Here are 8 crystals that contain lanthanum. The columns show effective electron mass, Young's modulus and bulk modulus. These are calculated values. The method is PBEsol, and the program is Quantum ESPRESSO 7.5. One column is not computed: the mean atomic mass. It is taken from the formula.

```
crystal,structure,electron mass (mₑ),mean atomic mass (u),Young's modulus (GPa),bulk modulus (GPa)
LaYSi2O7,C2,0.548,36,120.9,128.2
KLaTi2O6,Fm-3m,0.544,37,285.9,194.1
LaYV2O8,I-4m2,1.148,38,112.3,124.8
CaLaAlO4,I4mm,0.627,39,229.6,166.9
BaLaAlO4,I4mm,0.590,52,183.9,146.3
KLaS2,R-3m,0.647,61,60.3,40.6
La4SeSO4,C2/m,0.871,73,134.4,105.4
LaTeF,P4/nmm,0.383,95,98.1,75.9
```

Among these crystals, KLaTi2O6 has the highest Young's modulus. KLaS2 has the lowest one. The Young's modulus and the bulk modulus tend to rise together. A higher Young's modulus usually comes with a higher bulk modulus. Some crystals may not follow. Not every pair fits. La4SeSO4 has the higher Young's modulus, 134.4 GPa compared with 120.9 GPa for LaYSi2O7. Its bulk modulus, 105.4 GPa, is lower than the 128.2 GPa of LaYSi2O7.